## Band gap, ionisation energy and electron affinity of films that contain selenium

Calculations with optB86b-vdW in VASP 6.6.1 give the band gap, ionisation energy and electron affinity shown here. The set holds 10 films that contain selenium. Before these calculations, the crystal structures had been relaxed with another method, PBEsol.

\begin{tabular}{lrrrrr}
\hline
crystal & crystal structure & film & band gap (eV) & ionisation energy (eV) & electron affinity (eV) \\
\hline
Cd2SeS(11-20) & P3m1 & 8.4 Å & 1.704 & 6.081 & 4.4 \\
ZnCd4Se2S3(100) & Imm2 & 6.2 Å & 1.702 & 5.936 & 4.2 \\
GeSe2(110) & I-42d & 6.1 Å & 1.415 & 5.795 & 4.4 \\
ZnCdSeS(11-20) & R3m & 12.0 Å & 1.432 & 5.774 & 4.3 \\
Ga2Se3(010) & Cc & 17.5 Å & 1.243 & 5.474 & 4.2 \\
CdPbSeS(11-20) & R3m & 4.1 Å & 1.806 & 5.237 & 3.4 \\
Mg2SeS(010) & Pmmn & 10.6 Å & 2.107 & 5.202 & 3.1 \\
Sr2SeO3(100) & – & 10 Å, Se at the surface & 1.340 & 5.131 & 3.8 \\
Sn2SeS(11-20) & R-3m & 8.3 Å & 0.753 & 4.681 & 3.9 \\
Pb5TeSe4(100) & C2/m & 18.9 Å & 0.502 & 4.619 & 4.1 \\
\hline
\end{tabular}

In most cases, the electron affinity is larger when the ionisation energy is higher. This is a tendency, not a law. CdPbSeS(11-20) goes against this. Its ionisation energy is higher than that of Pb5TeSe4(100), 5.237 eV against 4.619 eV. Yet its electron affinity is smaller: 3.4 eV against 4.1 eV.